This table gives the formation energy, mean nearest-neighbour distance and density of 12 crystals that contain germanium as calculated with PBEsol in VASP 6.6.1. The mean atomic mass is given for reference and is obtained from the formula alone.

\begin{tabular}{lrrrr}
\hline
crystal & formation energy (eV/atom) & mean nearest-neighbour distance (Å) & mean atomic mass (u) & density (g/cm³) \\
\hline
Si5GeSn2 (Cmm2) & 0.10 & 2.44 & 56.3 & 3.97 \\
ZrHfSi3Ge (Cm) & -0.68 & 2.58 & 71.1 & 7.17 \\
TiGe (I-4m2) & -0.36 & 2.54 & 60.2 & 6.04 \\
ZrTiGe2O8 (I-4) & -2.52 & 1.83 & 34.4 & 5.76 \\
Ru4GeC3 (R3m) & 0.50 & 1.99 & 64.1 & 8.62 \\
GePbO4 (I4\_1md) & -1.26 & 1.92 & 57.3 & 8.07 \\
TaNb2Co3SiGe2 (Amm2) & -0.54 & 2.44 & 79.7 & 9.78 \\
CoPtSiGe (Pmn2\_1) & -0.54 & 2.34 & 88.7 & 10.65 \\
NiPdSiGe (Pmn2\_1) & -0.48 & 2.38 & 66.5 & 7.94 \\
Si3GeO8 (C2) & -2.58 & 1.63 & 23.7 & 2.67 \\
TiGe3O8 (P-43m) & -1.67 & 1.93 & 32.8 & 5.91 \\
Zr3Ta3NiGe2 (P-62m) & -0.36 & 2.66 & 113.4 & 10.75 \\
\hline
\end{tabular}

The mean nearest-neighbour distance and the mean atomic mass move mostly in the same direction: a larger mean nearest-neighbour distance usually goes with a higher mean atomic mass. The tendency does not hold for TiGe compared with CoPtSiGe. With 2.54 Å its mean nearest-neighbour distance is larger than the 2.34 Å of CoPtSiGe, while its mean atomic mass of 60.2 u is lower than 88.7 u. The mean nearest-neighbour distance spans from 1.63 Å for Si3GeO8 to 2.66 Å for Zr3Ta3NiGe2.